## Calculated density, band gap and volume per atom for crystals of space group R-3

The table below lists the density, band gap and volume per atom of 7 crystals of space group R-3. All values were calculated with r2SCAN in VASP.

```
crystal   density (g/cm³)  band gap (eV)  volume per atom (Å³)
Ta3RuO8            10.127          0.000                10.548
Zr3CN               6.645          0.000                14.978
Al10CuMo            3.906          0.000                15.211
Al6MoO12            4.362          2.746                 9.012
Li6MoO6             3.077          2.937                 9.696
CdSiO3              6.013          3.035                10.410
MgSnB2O6            4.519          4.671                 9.576
```

Although the volume per atom of Ta3RuO8 (10.548 Å³) is almost equal to that of CdSiO3 (10.410 Å³), the band gap differs clearly: 0.000 eV against 3.035 eV. The volume per atom and the band gap tend to move in opposite directions, so a larger volume per atom usually comes with a smaller band gap. CdSiO3 departs from this tendency: its volume per atom is larger than that of Al6MoO12 (10.410 Å³ against 9.012 Å³), yet its band gap is larger (3.035 eV against 2.746 eV).